Calculated mean nearest-neighbour distance and density for crystals that contain tellurium

Calculations with PBE+D3(BJ) in VASP 6.6.1 gave the mean nearest-neighbour distance and density of 9 crystals that contain tellurium shown in the table. Mean atomic mass is derived from the formula, not from the calculations.

| crystal | structure | mean atomic mass (u) | mean nearest-neighbour distance (Å) | density (g/cm³) |
|---|---|---|---|---|
| Sc4Te3Se3 | Cm | 79.95 | 2.77 | 5.655 |
| BiTe | rock salt | 168.29 | 3.20 | 8.499 |
| Ta2W2TeSe7 | Pm | 117.50 | 2.57 | 9.250 |
| NbSnTe4 | P-3m1 | 120.34 | 2.88 | 7.253 |
| InSbTe2Se | C2/m | 114.15 | 2.93 | 6.535 |
| ZrHfTe2Se2 | Pm | 113.81 | 2.73 | 7.133 |
| GaAsTeSe2 | R3m | 86.04 | 2.67 | 6.138 |
| In2Te3 | P-3m1 | 122.49 | 2.95 | 6.696 |
| GaTe | R3m | 98.66 | 2.56 | 5.495 |

A larger mean nearest-neighbour distance mostly goes with a higher mean atomic mass. Sc4Te3Se3 and Ta2W2TeSe7 do not follow this tendency. The mean nearest-neighbour distance of Sc4Te3Se3 is larger (2.77 Å vs. 2.57 Å), yet its mean atomic mass is lower than that of Ta2W2TeSe7 (79.95 u vs. 117.50 u). The largest value of mean nearest-neighbour distance belongs to BiTe (3.20 Å), the smallest to GaTe (2.56 Å).